Calculated transverse speed of sound and product of resistivity and mean free path for crystals that contain nitrogen

With PBEsol in the unnamed plane-wave code, the transverse speed of sound and product of resistivity and mean free path were calculated for 8 crystals that contain nitrogen. The results are listed in the table.

| crystal | structure | transverse speed of sound (km/s) | resistivity × mean free path (×10⁻¹⁶ Ω m²) |
|---|---|---|---|
| Ta3NbN2 | P3m1 | 3.048 | 10.426 |
| Zr3CN2 | I4/mmm | 4.934 | 10.189 |
| NbVN2 | P3m1 | 2.568 | 15.032 |
| NbVN2 | Pmm2 | 5.692 | 50.395 |
| Nb2VCN2 | I4/mmm | 4.636 | 5.618 |
| ZrTiNbN3 | Imm2 | 4.744 | 7.021 |
| Hf3C2N | I4/mmm | 3.908 | 13.256 |
| TiW2CN2 | Cm | 4.611 | 70.836 |

Of all entries, the transverse speed of sound of NbVN2 (Pmm2) is highest (5.692 km/s). That of NbVN2 (P3m1) is lowest (2.568 km/s). The product of resistivity and mean free path and the transverse speed of sound are not related in any clear way here.